# On the distance to the site's neighbours, maximum atomic spin moment and gap between filled and empty levels of point defects in crystals that contain sulfur

For 6 point defects in crystals that contain sulfur we list here the distance to the site's neighbours, maximum atomic spin moment and gap between filled and empty levels, which were obtained from calculations with PBEsol, carried out in GPAW 26.7.0.

| crystal | crystal structure | defect | mean distance to neighbours (Å) | max. spin moment of an atom (μB) | gap between filled and empty levels (eV) |
|---|---|---|---|---|---|
| Cs2S3 | Cmc2_1 | 5.56% As | 2.187 | 0.21 | 0.55 |
| Li3BS3 | Pnma | Ge-doped, cell of 28 atoms | 2.242 | 0.16 | 0.45 |
| Al2SeS | – | 7.14% Cd, sheet | 2.564 | 0.08 | 0.26 |
| TaCu3S4 | P-43m | Br-doped, cell of 32 atoms | 2.696 | 0.35 | 0.00 |
| Cs6ZnSnS6 | Cm | Cl-doped, cell of 28 atoms | 2.829 | 0.17 | 0.24 |
| BaS | I4/mmm | 6.25% Sb, +1% biaxial strain in the (001) plane | 3.338 | 0.25 | 0.00 |

Comparing the distance to the site's neighbours with the gap between filled and empty levels, one finds that a larger distance to the site's neighbours goes with a smaller gap between filled and empty levels in most of the table. Compare Cl-doped Cs6ZnSnS6 and Br-doped TaCu3S4. Although the distance to the site's neighbours of Cl-doped Cs6ZnSnS6 is larger (2.829 Å against 2.696 Å), its gap between filled and empty levels (0.24 eV) is larger than the 0.00 eV of Br-doped TaCu3S4.